## Densities of states near the Fermi level of crystals that contain germanium

Collected here are 15 crystals that contain germanium together with their densities of states near the Fermi level, as calculated in GPAW 26.7.0 with r2SCAN. All structures had been relaxed with PBEsol before the properties were calculated with a different method. The column with the mean atomic mass comes from the formula of each crystal, not from the calculations.

| crystal | structure | mean atomic mass (u) | DOS within 0.2 eV of the Fermi level (states/eV per atom) |
|---|---|---|---|
| HfSiGe | C2/c | 93.1 | 0.28 |
| NiIrSiGe | Pmn2_1 | 87.9 | 0.16 |
| Ge2Pb5C3 | P3m1 | 121.7 | 0.26 |
| TiNiSiGe | Pm | 51.8 | 0.55 |
| NiPdSiGe | Pmn2_1 | 66.5 | 0.24 |
| CoNi3Si2Ge2 | P4mm | 54.6 | 0.19 |
| Fe3Ge | Cu3Au type | 60.0 | 0.48 |
| TiSiGe | C2/c | 49.5 | 0.34 |
| NiPd2RuGe2 | P-6m2 | 86.3 | 0.52 |
| Si2GeSn | P3m1 | 61.9 | 0.06 |
| CoSiGe | half-Heusler | 53.2 | 0.38 |
| SnGeSiC | Pmm2 | 57.9 | 0.24 |
| Ge3Pb4C | Amm2 | 132.3 | 0.24 |
| NbGe2 | I4/mmm | 79.4 | 0.28 |
| SrNi2Ge2 | I4/mmm | 70.1 | 0.59 |

Among these crystals, Si2GeSn has the lowest density of states near the Fermi level, 0.06 states/eV per atom, and SrNi2Ge2 the highest, 0.59 states/eV per atom. Knowing the density of states near the Fermi level of one of these crystals tells us little about its mean atomic mass.